Using PET-OMAD-S as implemented in UPET, we computed the Young's modulus and mean nearest-neighbour distance of 11 crystals of three elements. The table below summarizes these values.

```
crystal            Young's modulus (GPa)  mean nearest-neighbour distance (Å)
GaMo6As (Pm-3)                    316.27                                2.525
LiOsO3 (R3c)                      200.53                                1.929
InAlSb2 (I-42d)                    60.13                                2.706
Nb6AlAs (Pm-3)                    168.94                                2.633
GaAl3As4 (I-42m)                   92.92                                2.458
PdPtSe4 (Pca2_1)                   53.35                                2.527
ZrNb7N8 (C2/m)                    359.03                                2.175
Rb3NaBr4 (Pm-3m)                   19.94                                3.345
BNO4 (I-4)                        246.85                                1.392
Co2IrSi3 (P4/mmm)                 149.81                                2.421
PdIrGe2 (Pmc2_1)                  155.37                                2.468
```

The mean nearest-neighbour distance ranges from 1.392 Å for BNO4 up to 3.345 Å for Rb3NaBr4. Crystals with a larger mean nearest-neighbour distance tend to have a lower Young's modulus.

The trend does not hold for GaMo6As and Co2IrSi3. Although the mean nearest-neighbour distance of GaMo6As, 2.525 Å, is larger than that of Co2IrSi3, 2.421 Å, its Young's modulus is higher, at 316.27 GPa against 149.81 GPa. Nb6AlAs and GaAl3As4 likewise do not follow the pattern: with a mean nearest-neighbour distance of 2.633 Å, Nb6AlAs lies above GaAl3As4 at 2.458 Å, but the Young's modulus of Nb6AlAs, 168.94 GPa, is higher than the 92.92 GPa found for GaAl3As4. The mean nearest-neighbour distance of GaMo6As (2.525 Å) is close to that of PdPtSe4 (2.527 Å), whereas their Young's modulus is clearly different (316.27 GPa and 53.35 GPa).